**Films with (10-10) faces: calculated net spin moment per atom, density of states near the Fermi level and work function**

The table below lists the net spin moment per atom, density of states near the Fermi level and work function of 9 films with (10-10) faces, calculated with PBE in Quantum ESPRESSO 7.5.

\begin{tabular}{lrrrrr}
\hline
crystal & crystal structure & film & net moment per atom (μB) & DOS within 0.2 eV of the Fermi level (states/eV per atom) & work function (eV) \\
\hline
NiPt(10-10) & R-3m & 6.3 Å & 0.555 & 1.741 & 5.32 \\
Ni3Pt(10-10) & – & 9 Å, Pt at the surface & 0.587 & 1.702 & 5.46 \\
Cr3GeSb2(10-10) & – & 10 Å, Ge at the surface & 1.375 & 0.650 & 4.51 \\
Cr3Sb2As(10-10) & – & 10 Å, As at the surface & 1.486 & 0.530 & 4.73 \\
Co2Pd(10-10) & CdI2 type & 6.8 Å & 1.327 & 1.094 & 4.69 \\
Ni(10-10) & hcp & 17.2 Å & 0.685 & 1.991 & 4.92 \\
Ti9Nb2(10-10) & – & 14 Å, Nb at the surface & 0.045 & 1.243 & 3.81 \\
Cr3Sb2P(10-10) & – & 10 Å, P at the surface & 1.471 & 0.591 & 4.61 \\
Ti9Ta2(10-10) & – & 14 Å, Ta at the surface & 0.058 & 1.204 & 3.89 \\
\hline
\end{tabular}

For most pairs of crystals, the one with the larger net spin moment per atom has the lower density of states near the Fermi level. The comparison of Ni(10-10) with Ti9Nb2(10-10) departs from the trend: the net spin moment per atom is 0.685 μB for Ni(10-10) and 0.045 μB for Ti9Nb2(10-10), but the density of states near the Fermi level is 1.991 states/eV per atom and 1.243 states/eV per atom, so Ni(10-10) has the higher value. A further exception is Ni3Pt(10-10) against Ti9Ta2(10-10): its net spin moment per atom is larger (0.587 μB against 0.058 μB), yet its density of states near the Fermi level is higher (1.702 states/eV per atom against 1.204 states/eV per atom).